Calculated mean nearest-neighbour distance, Debye temperature and density of crystals that contain tellurium

The mean nearest-neighbour distance, Debye temperature and density of 9 crystals that contain tellurium are given in the table below. None of these values is measured: each was calculated with LDA in Quantum ESPRESSO.

| crystal | structure | mean nearest-neighbour distance (Å) | elastic Debye temperature (K) | density (g/cm³) |
|---|---|---|---|---|
| HgTe | wurtzite | 2.7936 | 137.8 | 8.102 |
| Rb2Te | antifluorite | 3.5776 | 119.0 | 3.516 |
| Zn4TeO7 | F-43m | 1.9055 | 344.0 | 5.326 |
| Be2TeSe | P-4m2 | 2.2767 | 390.0 | 4.930 |
| Na2Te | antifluorite | 3.0820 | 208.8 | 3.197 |
| MgCd2Te2Se | P3m1 | 2.6862 | 180.2 | 5.281 |
| AlInAg2Te4 | I-4 | 2.6629 | 181.7 | 5.896 |
| Be2TeS | P-4m2 | 2.1963 | 452.3 | 4.238 |
| CdTe | wurtzite | 2.7807 | 163.0 | 6.013 |

The data suggest that the mean nearest-neighbour distance tends to decrease as the Debye temperature increases, even if not every crystal follows this. Na2Te goes against this. Its Debye temperature is higher than that of MgCd2Te2Se (208.8 K against 180.2 K), yet its mean nearest-neighbour distance is larger (3.0820 Å against 2.6862 Å). Be2TeS comes out with the highest Debye temperature in the table, 452.3 K, whilst Rb2Te has the lowest Debye temperature, 119.0 K.